For 10 films with (11-20) faces we calculated the ionisation energy, band gap and electron affinity with PBE, using GPAW. The results are collected in the table below.

```
crystal,crystal structure,film,ionisation energy (eV),band gap (eV),electron affinity (eV)
GeTe(11-20),–,"13 Å, Ge at the surface",4.8,0.67,4.09
SiGe5C2(11-20),–,"7 Å, Si at the surface",4.7,0.22,4.46
KNaY2F8(11-20),–,"8 Å, Na at the surface",7.9,6.42,1.51
MgZnO2(11-20),R3m,8.2 Å,5.5,1.91,3.61
InAlSb2(11-20),P3m1,6.8 Å,5.0,0.54,4.41
Al2CS(11-20),R3m,8.6 Å,4.6,0.62,3.98
SiC(11-20),wurtzite,"7.7 Å, H-capped",5.2,3.08,2.08
AlInSbP(11-20),P3m1,6.4 Å,4.9,0.34,4.59
SiGe4Sn(11-20),P3m1,"6.2 Å, H-capped",4.7,1.17,3.52
LuYO3(11-20),P3m1,5.5 Å,3.9,2.15,1.75
```

KNaY2F8(11-20) shows the largest band gap (6.42 eV) and SiGe5C2(11-20) the smallest (0.22 eV). In general, the electron affinity tends to be smaller where the band gap is larger. GeTe(11-20) and Al2CS(11-20) depart from this pattern: with 0.67 eV against 0.62 eV, GeTe(11-20) has the larger band gap, yet its electron affinity of 4.09 eV is larger than the 3.98 eV found for Al2CS(11-20).